Calculated work function, mean nearest-neighbour distance and density of states near the Fermi level of films that contain gold

The table lists the work function, mean nearest-neighbour distance and density of states near the Fermi level of 10 films that contain gold, calculated with PBEsol in Quantum ESPRESSO 7.5.

| crystal | crystal structure | film | work function (eV) | mean nearest-neighbour distance (Å) | DOS within 0.2 eV of the Fermi level (states/eV per atom) |
|---|---|---|---|---|---|
| Ag2Au(111) | – | 7 Å, Ag at the surface | 4.73 | 2.8665 | 0.3 |
| CuAuSb2(10-10) | P-3m1 | 11.1 Å | 4.44 | 2.6369 | 0.3 |
| Li2Al3Au3(111) | – | 9 Å, Al at the surface | 4.14 | 2.6787 | 0.4 |
| AgAu3Pd(100) | – | 8 Å, Ag at the surface | 4.61 | 2.7912 | 0.4 |
| In2Ni3Au(100) | I4mm | 3.9 Å | 4.58 | 2.4483 | 1.0 |
| AuPd(11-20) | – | 8 Å, Pd at the surface | 5.16 | 2.7431 | 1.0 |
| Ti2CuAu(110) | P4mm | 6.8 Å | 4.45 | 2.5945 | 1.0 |
| Hf2Au(001) | I4/mmm | 17.3 Å | 4.12 | 2.9251 | 1.1 |
| AuPt3(001) | C2/c | 9.1 Å | 5.72 | 2.7455 | 1.3 |
| Ti3Au(111) | Cu3Au type | 9.3 Å | 4.34 | 2.8053 | 1.6 |

The density of states near the Fermi level and the mean nearest-neighbour distance show no systematic relation here.